We take 6 crystals of four elements and compare their refractive index, effective electron mass and effective hole mass, calculated with HLE16 using VASP. We used structures already relaxed with HSE06 and did not relax them again. No calculation is needed for the mean atomic mass, since the formula fixes it.

| crystal | structure | long-wavelength refractive index | electron mass (mₑ) | mean atomic mass (u) | hole mass (mₑ) |
|---|---|---|---|---|---|
| AlGa2As2P | Imm2 | 2.98 | 0.109 | 57.9 | 0.2 |
| B8SbAsP6 | Amm2 | 2.99 | 0.346 | 29.3 | 0.3 |
| BaCa3Sb2O | I4mm | 2.74 | 0.331 | 73.9 | 0.4 |
| BaSr3Sb2O | I4mm | 2.63 | 0.342 | 94.2 | 0.4 |
| Si2GeSn3N8 | Cm | 2.48 | 0.217 | 42.6 | 0.8 |
| Zn2GeSnO6 | R3 | 1.91 | 0.296 | 41.8 | 3.7 |

Looking at refractive index, the range runs from 1.91 for Zn2GeSnO6 up to 2.99 for B8SbAsP6. On the whole, the crystals with a larger effective hole mass are the ones with a lower refractive index. B8SbAsP6 breaks this: its effective hole mass is larger than that of AlGa2As2P, 0.3 mₑ against 0.2 mₑ, yet its refractive index is higher, 2.99 against 2.98. The mean refractive index is 2.43 for the 3 crystals that contain oxygen and 2.82 for all the others.